Table of density of states near the Fermi level and surface energy for films that contain zirconium

For 14 films that contain zirconium, the density of states near the Fermi level and surface energy were calculated with r2SCAN using the unnamed plane-wave code. The results are given in the table.

| crystal | crystal structure | film | DOS within 0.2 eV of the Fermi level (states/eV per atom) | surface energy (J/m²) |
|---|---|---|---|---|
| Zr2S(11-20) | CdI2 type | 10.6 Å | 0.727 | 1.756 |
| ZrTi2N2O(110) | I4mm | 6.6 Å | 0.435 | 1.316 |
| ZrO(10-10) | P-62m | 12.1 Å | 0.469 | 2.474 |
| Zr3O2(10-11) | R-3c | 11.5 Å | 0.485 | 1.776 |
| ZrTiSi2(010) | Pmc2_1 | 10.3 Å | 0.660 | 2.398 |
| Zr2Au(100) | I4/mmm | 6.6 Å | 1.067 | 1.813 |
| ZrPd7As2(100) | I4/mmm | 6.1 Å | 0.585 | 1.357 |
| Zr2AlC(11-20) | P6_3/mmc | 8.2 Å | 0.662 | 2.042 |
| Zr2Rh(101) | I4/mcm | 8.4 Å | 1.151 | 1.823 |
| ZrN(001) | rock salt | 18.2 Å | 0.313 | 1.547 |
| ZrHfCo4Si4(010) | C2/m | 7.4 Å | 0.907 | 2.832 |
| ZrHfCN(11-20) | R3m | 9.7 Å | 0.344 | 3.323 |
| Zr2Ni(101) | I4/mcm | 4.0 Å | 1.122 | 1.814 |
| ZrSi(001) | Pnma | 5.3 Å | 0.917 | 2.376 |

The highest density of states near the Fermi level in the table is found for Zr2Rh(101), with 1.151 states/eV per atom. The lowest density of states near the Fermi level is that of ZrN(001), with 0.313 states/eV per atom. Sorting the crystals by density of states near the Fermi level does not produce any clear ordering in surface energy. Averaged over the 3 crystals that contain nitrogen, the density of states near the Fermi level is 0.364 states/eV per atom, while the other crystals give a mean of 0.796 states/eV per atom.